**Computed net spin moment per atom, mean nearest-neighbour distance and work function of films with (11-20) faces that contain nitrogen**

The table below holds calculated values of net spin moment per atom, mean nearest-neighbour distance and work function for 7 films with (11-20) faces that contain nitrogen. All of them come from PBEsol runs in the unnamed plane-wave code.

| crystal | crystal structure | film | net moment per atom (μB) | mean nearest-neighbour distance (Å) | work function (eV) |
|---|---|---|---|---|---|
| MgMnMo2N4(11-20) | P-3m1 | 7.1 Å | 0.30 | 2.018 | 4.105 |
| TiCrCN(11-20) | R3m | 5.9 Å | 0.00 | 1.877 | 4.055 |
| Hf2CrCN2(11-20) | P3m1 | 9.5 Å | 0.21 | 2.059 | 3.539 |
| ZrCrCN(11-20) | P3m1 | 4.5 Å | 0.13 | 1.989 | 3.438 |
| HfVN2(11-20) | P-6m2 | 8.9 Å | 0.17 | 2.002 | 2.899 |
| LaCeAsN(11-20) | – | 8 Å, La at the surface | 0.18 | 2.462 | 2.424 |
| Na2MnN2(11-20) | P-3m1 | 7.4 Å | 0.25 | 2.010 | 1.976 |

Na2MnN2(11-20) shows the smallest work function, 1.976 eV, and MgMnMo2N4(11-20) the largest, 4.105 eV. Sorting by the mean nearest-neighbour distance leaves the work function without any clear pattern. The mean nearest-neighbour distance barely separates HfVN2(11-20) (2.002 Å) from Na2MnN2(11-20) (2.010 Å), while the work function does: 2.899 eV against 1.976 eV.